Computed reflectance at 589 nm, extinction coefficient at 589 nm, refractive index at 193 nm and band gap of crystals that contain magnesium

All values in this table were calculated with WC, using Elk. It covers the reflectance at 589 nm, extinction coefficient at 589 nm, refractive index at 193 nm and band gap of 7 crystals that contain magnesium. Before these calculations, all structures were relaxed with HSE06.

```
crystal     structure  reflectance at 589 nm (%)  extinction coefficient at 589 nm  refractive index at 193 nm  band gap (eV)
Mg2SiSnAs4        I-4                      43.29                             1.460                        1.22           1.02
Mg2ZnAs2         P3m1                      43.94                             1.117                        0.91           0.45
MgP4           P2_1/c                      36.28                             0.476                        1.69           0.44
MgSiAs2         I-42d                      40.34                             0.317                        1.29           1.12
Mg3ZnSe2S2       Cmm2                      18.82                             0.001                        2.20           2.24
Mg3ZnS4         P-43m                      16.54                             0.000                        2.09           2.79
MgO         rock salt                       8.28                             0.000                        2.06           4.76
```

The mean extinction coefficient at 589 nm was 0.965 among the 3 crystals that contain arsenic and 0.119 among the rest. A higher reflectance at 589 nm mostly went together with a higher extinction coefficient at 589 nm. Against the tendency, Mg2ZnAs2 shows a higher reflectance at 589 nm than Mg2SiSnAs4 (43.94 % vs. 43.29 %), while its extinction coefficient at 589 nm is lower (1.117 vs. 1.460).